Crystals of space group R3m: calculated volume per atom and density

Using MEAM as implemented in LAMMPS, we computed the volume per atom and density of 9 crystals of space group R3m. The table below summarizes these values. Unlike the other columns, the mean atomic mass comes from the formula rather than from the calculations.

\begin{tabular}{lrrr}
\hline
crystal & volume per atom (Å³) & density (g/cm³) & mean atomic mass (u) \\
\hline
SiC & 10.352 & 3.2 & 20.05 \\
AlN & 10.414 & 3.3 & 20.49 \\
Si3C & 15.281 & 2.6 & 24.07 \\
Fe2Co2Ni & 11.339 & 8.4 & 57.65 \\
MnCoNi2 & 11.311 & 8.5 & 57.81 \\
FeCoNi2 & 11.306 & 8.5 & 58.04 \\
MnCo3Ni & 11.247 & 8.6 & 58.09 \\
Nb4C3 & 12.940 & 7.5 & 58.24 \\
FeCo3Ni & 11.193 & 8.6 & 58.27 \\
\hline
\end{tabular}

The volume per atom ranges from 10.352 Å³ for SiC up to 15.281 Å³ for Si3C. The data give no clear sign that the volume per atom depends on the mean atomic mass in this set.